A table of formation energy, volume per atom and density for crystals of space group P-3m1

The table below lists 12 crystals of space group P-3m1 with their formation energy, volume per atom and density, all of them calculated with PET-MAD-S 1.6 in UPET.

| crystal | formation energy (eV/atom) | volume per atom (Å³) | density (g/cm³) |
|---|---|---|---|
| Ag2AuSn | 0.091 | 19.4 | 11.4 |
| AlGaRh2 | -0.956 | 13.3 | 9.4 |
| V3WN4 | -1.082 | 9.0 | 9.1 |
| ZrMo2N3 | -0.801 | 10.6 | 8.5 |
| AlCu2Ru | 0.100 | 12.9 | 8.2 |
| TiTl2F6 | -3.037 | 16.1 | 6.6 |
| Zr2TiC3 | -1.007 | 12.2 | 6.0 |
| Sn3SeS2 | -0.419 | 25.6 | 5.4 |
| CaBe2Sb2 | -0.415 | 22.1 | 4.5 |
| BaSrMg4As4 | -1.165 | 26.1 | 4.0 |
| Cs2NaI3 | -1.766 | 48.3 | 3.8 |
| CaAl2Si2 | -0.350 | 21.2 | 2.4 |

If you run down the column, AlCu2Ru has the highest formation energy at 0.100 eV/atom, and TiTl2F6 has the lowest at -3.037 eV/atom. Knowing the density of a crystal here doesn't tell you much about its formation energy, since the two aren't related in any obvious way.